# Crystals of space group P-43m: minimum direct gaps

For 14 crystals of space group P-43m, the table gives the minimum direct gaps. These are calculated values, obtained with HSEsol in VASP. Structures were relaxed with PBEsol first, and the properties were then calculated on those fixed structures with a different method. Keep in mind that the mean atomic mass is simply worked out from the formula and is not an output of the calculations.

| crystal | mean atomic mass (u) | minimum direct gap (eV) |
|---|---|---|
| In4Sb3P | 106.9 | 0.3 |
| InB3P4 | 33.9 | 0.5 |
| Al4Sb3P | 63.0 | 1.5 |
| Mg4ZrN4 | 27.2 | 4.0 |
| GaIn3N4 | 58.8 | 1.0 |
| Zr3TiSe8 | 79.4 | 1.1 |
| Mg4TiN4 | 22.3 | 4.0 |
| Al4Sb3As | 68.5 | 1.6 |
| Ga4PN3 | 44.0 | 0.6 |
| Mg4SnN4 | 30.2 | 2.0 |
| Mg4HfN4 | 36.9 | 3.9 |
| Al4AsP3 | 34.5 | 1.9 |
| In4SbAs3 | 100.7 | 0.2 |
| ZnCd3Se4 | 89.8 | 1.6 |

Looking down the table, you will see that a smaller minimum direct gap mostly comes with a higher mean atomic mass, although not in every case. The trend does not hold for Al4Sb3As compared with InB3P4. Although Al4Sb3As has the higher mean atomic mass, 68.5 u against 33.9 u, its minimum direct gap of 1.6 eV is larger than the 0.5 eV of InB3P4. Among these crystals, 4 contain magnesium. Their mean minimum direct gap is 3.5 eV, while the rest have a mean minimum direct gap of 1.0 eV.